**Surface energy, work function, mean nearest-neighbour distance and band gap, computed for films with (110) faces that contain selenium**

Listed are 6 films with (110) faces that contain selenium. For each, surface energy, work function, mean nearest-neighbour distance and band gap were calculated with PBE, using VASP.

```
crystal,crystal structure,film,surface energy (J/m²),work function (eV),mean nearest-neighbour distance (Å),band gap (eV)
PdSe2(110),Pa-3,8.8 Å,0.47,4.9,2.451,0.000
AgSe(110),zinc blende,8.4 Å,0.24,5.7,2.513,0.000
Sb4Te3Se3(110),C2/m,10.5 Å,0.24,5.1,2.779,0.000
PbSe(110),rock salt,6.5 Å,0.51,4.4,3.027,0.000
Ni3Se4(110),C2/m,6.9 Å,0.37,5.0,2.329,0.000
CuSe2(110),Pnnm,7.9 Å,0.39,5.1,2.399,0.000
```

A higher surface energy mostly goes with a smaller work function. CuSe2(110) and Ni3Se4(110) do not follow this tendency. The surface energy of CuSe2(110) is higher (0.39 J/m² vs. 0.37 J/m²), yet its work function is larger than that of Ni3Se4(110) (5.1 eV vs. 5.0 eV).